Crystals that contain hafnium: minimum direct gaps

The table below lists the minimum direct gaps of 10 crystals that contain hafnium, as calculated with HSE06@PBE in GPAW 26.7.0. The crystal structures had been relaxed with PBE+D3(BJ) before these calculations. The mean atomic mass is not a result of the calculations. It follows directly from the chemical formula.

```
crystal	minimum direct gap (eV)	mean atomic mass (u)
ZrHfSnSe6 (P3m1)	1.722	95.81
ZrHfCl8 (P-1)	5.268	55.33
Zr2Hf3S10 (C2/m)	1.860	69.23
HfSeS (Cm)	1.620	96.51
Hf5Se4S6 (P3m1)	1.902	93.38
ZrHfSi2O8 (Amm2)	4.783	37.82
HfSe2 (P6_3mc)	2.330	112.14
Hf2SnS6 (P-3m1)	2.502	74.23
Hf3Se2S4 (Cm)	1.792	91.29
HfSnS4 (P-3m1)	2.516	70.91
```

The minimum direct gap ranges from 1.620 eV for HfSeS to 5.268 eV for ZrHfCl8. The minimum direct gap and the mean atomic mass tend to move in opposite directions: where the minimum direct gap is larger, the mean atomic mass is usually lower. HfSe2 and Hf3Se2S4 form an exception: with minimum direct gap values of 2.330 eV and 1.792 eV, the mean atomic mass of HfSe2 (112.14 u) is higher than that of Hf3Se2S4 (91.29 u). Averaged over the 5 crystals that contain selenium, the minimum direct gap is 1.873 eV. For the remaining crystals the mean is 3.386 eV.